## Results for crystals with the cubic perovskite structure: lattice parameter a and band gap

The table lists the lattice parameter a and band gap of 18 crystals with the cubic perovskite structure, as calculated at the PBEsol level with the unnamed code. Unlike the other quantities, the mean atomic mass follows from the composition alone and was not obtained from the calculations.

| crystal | a (Å) | band gap (eV) | mean atomic mass (u) |
|---|---|---|---|
| KMgH3 | 3.976 | 2.4 | 13.29 |
| CaTiO3 | 3.841 | 1.9 | 27.19 |
| NaNbO3 | 3.944 | 1.6 | 32.78 |
| SrVO3 | 3.809 | 0.0 | 37.31 |
| SrCrO3 | 3.789 | 0.0 | 37.52 |
| SrCoO3 | 3.769 | 0.0 | 38.91 |
| LaTiO3 | 3.906 | 0.0 | 46.95 |
| KTaO3 | 3.985 | 2.1 | 53.61 |
| BaZrO3 | 4.181 | 3.2 | 55.31 |
| BaRuO3 | 3.974 | 0.0 | 57.28 |
| PbTiO3 | 3.920 | 1.6 | 60.61 |
| VPbO3 | 3.845 | 0.0 | 61.23 |
| NaCoBr3 | 4.969 | 0.0 | 64.33 |
| CaTiSe3 | 4.920 | 0.0 | 64.97 |
| SnPbO3 | 4.072 | 1.4 | 74.78 |
| CsPbF3 | 4.814 | 2.6 | 79.42 |
| SrSnSe3 | 5.240 | 0.0 | 88.65 |
| CsHgBr3 | 5.532 | 0.0 | 114.64 |

Among the crystals listed, the lattice parameter a is largest for CsHgBr3, at 5.532 Å, and smallest for SrCoO3, at 3.769 Å. Where the mean atomic mass is higher, the lattice parameter a is mostly larger too. A departure from this tendency is seen for SrCoO3 and KMgH3. Although the mean atomic mass of SrCoO3 (38.91 u) is higher than that of KMgH3 (13.29 u), its lattice parameter a is smaller, at 3.769 Å against 3.976 Å. For VPbO3 relative to KTaO3, too, the tendency is not observed. With 61.23 u against 53.61 u, the mean atomic mass of VPbO3 is higher, whereas its lattice parameter a of 3.845 Å is smaller than the value of 3.985 Å found for KTaO3. A mean lattice parameter a of 3.920 Å is obtained for the 12 crystals that contain oxygen, compared with 4.909 Å for the rest.